This table shows the volume per atom, formation energy and minimum direct gap of 9 crystals of space group R-3m. None of the values is measured: all were calculated in ABINIT with PBEsol.

```
crystal,volume per atom (Å³),formation energy (eV/atom),minimum direct gap (eV)
Cu3AgO2,13.74,-0.3176,0.785
Sc4C3,15.70,-0.3325,0.179
CaMgO2,11.40,-2.8338,4.344
ScAlN2,9.72,-1.6888,2.520
ZrHfO4,10.68,-3.5204,3.627
NaCu3O2,14.22,-0.6083,1.261
Zn2Al3GaO8,9.65,-2.4970,3.641
ScAuO2,13.51,-2.2694,1.795
ScAgO2,13.51,-2.3297,2.701
```

Of all the crystals listed, CaMgO2 has the largest minimum direct gap, at 4.344 eV. The smallest minimum direct gap belongs to Sc4C3, at 0.179 eV. If we compare the minimum direct gap with the formation energy, we see a general tendency for a larger minimum direct gap to come with a lower formation energy. An exception is Cu3AgO2. Its minimum direct gap (0.785 eV) is larger than that of Sc4C3 (0.179 eV), while its formation energy (-0.3176 eV/atom) is higher than that of Sc4C3 (-0.3325 eV/atom).